Results for crystals of space group P-6m2: volume per atom, Poisson's ratio and bulk modulus

The table lists the volume per atom, Poisson's ratio and bulk modulus of 16 crystals of space group P-6m2, as calculated with PET-OMat-S in UPET.

\begin{tabular}{lrrr}
\hline
crystal & volume per atom (Å³) & Poisson's ratio & bulk modulus (GPa) \\
\hline
CsRbNi2Cl6 & 26.80 & 0.340 & 16.24 \\
LaCdGe & 26.14 & 0.233 & 56.57 \\
Cu2SnBi & 20.56 & 0.331 & 72.77 \\
Al7Co & 15.43 & 0.438 & 83.45 \\
InCu9Sn2 & 15.52 & 0.420 & 85.58 \\
Sc5GaN6 & 13.28 & 0.305 & 156.86 \\
Fe7Si4 & 11.84 & 0.339 & 173.15 \\
HfTi3AlN3 & 12.08 & 0.218 & 184.85 \\
CoNi2Pd & 12.12 & 0.330 & 188.67 \\
TaSiC2 & 12.05 & 0.396 & 189.53 \\
NbCo4W & 12.36 & 0.301 & 214.82 \\
TiCo6W & 11.49 & 0.277 & 218.71 \\
Nb3CN2 & 11.33 & 0.242 & 296.02 \\
TaNbVN3 & 10.28 & 0.229 & 319.60 \\
TaNb7N8 & 10.91 & 0.271 & 327.15 \\
WMoN2 & 10.13 & 0.336 & 354.27 \\
\hline
\end{tabular}

Crystals with a higher bulk modulus mostly have a smaller volume per atom. An exception is seen for NbCo4W and Fe7Si4: NbCo4W has the higher bulk modulus of the two (214.82 GPa against 173.15 GPa), yet its volume per atom is larger (12.36 Å³ against 11.84 Å³). The mean bulk modulus is 273.12 GPa for the 6 crystals that contain nitrogen and 129.95 GPa for all others. The highest bulk modulus in the table is found for WMoN2 (354.27 GPa), the lowest for CsRbNi2Cl6 (16.24 GPa).